# Density of states near the Fermi level, lattice parameter a and density for a set of crystals with the rock-salt structure that contain oxygen

The data cover 8 crystals with the rock-salt structure that contain oxygen. For each one the table gives the density of states near the Fermi level, lattice parameter a and density. We calculated them with PBEsol, using Quantum ESPRESSO.

<table>
<tr><th>crystal</th><th>DOS within 0.2 eV of the Fermi level (states/eV per atom)</th><th>a (Å)</th><th>density (g/cm³)</th></tr>
<tr><td>LiO</td><td>1.234</td><td>4.0019</td><td>2.38</td></tr>
<tr><td>MnO</td><td>0.515</td><td>4.3418</td><td>5.76</td></tr>
<tr><td>FeO</td><td>0.599</td><td>4.2449</td><td>6.24</td></tr>
<tr><td>VO</td><td>1.131</td><td>4.1274</td><td>6.32</td></tr>
<tr><td>CoO</td><td>1.837</td><td>4.1745</td><td>6.84</td></tr>
<tr><td>NiO</td><td>0.929</td><td>4.0951</td><td>7.22</td></tr>
<tr><td>CuO</td><td>0.710</td><td>4.1774</td><td>7.25</td></tr>
<tr><td>LaO</td><td>0.491</td><td>5.0873</td><td>7.81</td></tr>
</table>

CoO has the highest density of states near the Fermi level in the table, 1.837 states/eV per atom. LaO has the lowest density of states near the Fermi level, 0.491 states/eV per atom. The table shows a trend. Where the density of states near the Fermi level is higher, the lattice parameter a is mostly smaller. Compare CoO and NiO. CoO has the higher density of states near the Fermi level, 1.837 states/eV per atom against 0.929 states/eV per atom. But its lattice parameter a is larger, 4.1745 Å against 4.0951 Å.